Table of minimum direct gaps for crystals of space group P4/mmm

Below are 15 crystals of space group P4/mmm. Their minimum direct gaps were computed at the r2SCAN+rVV10 level with VASP. The crystal structures were relaxed beforehand with r2SCAN. Note on the mass column: it comes from the formula alone, not from the calculations.

| crystal | minimum direct gap (eV) | mean atomic mass (u) |
|---|---|---|
| Mg2SeS | 2.9 | 39.9 |
| Ba2HfPbO6 | 2.0 | 75.6 |
| Ba2TiPbO6 | 0.7 | 62.6 |
| NaN3 | 3.0 | 16.3 |
| KN3 | 4.0 | 20.3 |
| HfTiGe2O6 | 2.0 | 46.8 |
| Sr2ZrTiO6 | 2.9 | 41.0 |
| Sr2InPO6 | 2.5 | 41.7 |
| TiSnPb2O6 | 2.2 | 67.7 |
| Ba2ZrPbO6 | 2.2 | 66.9 |
| BaSr2Ti3O9 | 2.5 | 40.0 |
| RbN3 | 4.2 | 31.9 |
| Ba4Zr3TiO12 | 2.4 | 53.1 |
| ZrSnPb2O6 | 2.9 | 72.0 |
| NaLaTi2O6 | 2.6 | 35.4 |

The largest minimum direct gap in the table belongs to RbN3, at 4.2 eV. The smallest belongs to Ba2TiPbO6, at 0.7 eV. A tendency appears when we sort by the minimum direct gap. As the minimum direct gap becomes larger, the mean atomic mass mostly becomes lower. ZrSnPb2O6 and HfTiGe2O6 run against this tendency. Although ZrSnPb2O6 has the larger minimum direct gap (2.9 eV, compared with 2.0 eV for HfTiGe2O6), its mean atomic mass of 72.0 u is higher than the 46.8 u of HfTiGe2O6. Look at NaN3 3.0 eV, KN3 4.0 eV, RbN3 4.2 eV. The crystals differ only in one element, which descends its group. The minimum direct gap increases throughout. Split the table into two groups. The 3 crystals that contain nitrogen have a mean minimum direct gap of 3.7 eV. The others have a mean of 2.3 eV.